**Point defects in crystals that contain hafnium: calculated distance to the site's neighbours and change in volume per atom**

For 19 point defects in crystals that contain hafnium we calculated the distance to the site's neighbours and change in volume per atom with CHGNet 0.3.0+D3(BJ), using the chgnet package. The results are collected in the table below.

| crystal | crystal structure | defect | mean distance to neighbours (Å) | change in volume (%) |
|---|---|---|---|---|
| HfSn4S10 | P-3m1 | 3.33% Sb | 2.588 | 0.307 |
| ZrHfO4 | Pc | 12.5% N | 2.240 | 1.449 |
| ZrHfSe2S2 | P3m1 | Cl-doped, cell of 24 atoms | 2.641 | 0.074 |
| HfSnSe4 | P-3m1 | Br-doped, cell of 24 atoms | 2.919 | 1.214 |
| HfZn2SnO6 | R3 | Sb-doped, cell of 40 atoms | 2.027 | 0.176 |
| Hf5Se8S2 | P3m1 | 12.5% Sb | 2.898 | 1.005 |
| HfSe2 | CdI2 type | 25% N, −0.5% biaxial strain in the (0001) plane | 2.164 | −10.486 |
| ZrHf2S6 | P-3m1 | I-doped, cell of 36 atoms | 2.902 | 1.390 |
| SrHfSb2Te2 | Pmm2 | S-doped, −0.75% biaxial strain in the (100) plane, cell of 24 atoms | 3.340 | 0.862 |
| ZrHfTiGeO8 | Pm | 6.25% N | 2.012 | 0.527 |
| Hf3SeS5 | P3m1 | Zr-doped, cell of 36 atoms | 2.617 | 0.388 |
| ZrHfSeS3 | P3m1 | Cl-doped, cell of 24 atoms | 2.648 | 0.018 |
| HfS3 | P2_1/m | I-doped, cell of 32 atoms | 2.970 | 2.588 |
| MgHfTiO5 | Amm2 | In-doped, cell of 48 atoms | 2.155 | 0.242 |
| HfSnSe3S | P3m1 | As-doped, cell of 24 atoms | 2.686 | 0.394 |
| HfSO | P2_13 | Cl-doped, cell of 24 atoms | 2.436 | 4.797 |
| ZrHfSi2O8 | Cm | Nb-doped, cell of 36 atoms | 2.027 | 4.428 |
| Zr2HfTiO8 | I-42m | V-doped, cell of 60 atoms | 2.168 | −0.581 |
| HfTiO4 | I4_1md | Nb-doped, cell of 36 atoms | 2.015 | 1.115 |

The distance to the site's neighbours spans a range from 2.012 Å for ZrHfTiGeO8 with 6.25% N up to 3.340 Å for S-doped SrHfSb2Te2. No clear trend links distance to the site's neighbours to change in volume per atom in this set of crystals.